Crystals of two elements: computed density and volume per atom

Using VASP at the PBE level, we obtain the density and volume per atom of 10 crystals of two elements, listed in the table.

| crystal | density (g/cm³) | volume per atom (Å³) |
|---|---|---|
| RhB3 (P6/mmm) | 6.4 | 8.77 |
| YF7 (Fm-3m) | 4.3 | 10.70 |
| ZnO (P1) | 5.0 | 13.55 |
| CeO2 (fluorite) | 7.0 | 13.59 |
| ZrP3 (Cu3Au type) | 4.7 | 16.15 |
| ScF6 (Im-3m) | 2.3 | 16.50 |
| PdPt2 (fluorite) | 15.1 | 18.26 |
| IrBi (rock salt) | 14.9 | 22.29 |
| MoPb3 (Cu3Au type) | 11.6 | 25.66 |
| SiGe4 (Cmmm) | 4.0 | 26.40 |

PdPt2 gives the highest density, 15.1 g/cm³. At the other end, ScF6 gives 2.3 g/cm³. In this table the volume per atom and the density show no clear relation. The density follows from two numbers: the mean atomic mass in u and the volume per atom in Å³. Their quotient, multiplied by 1.6605, is the density in g/cm³.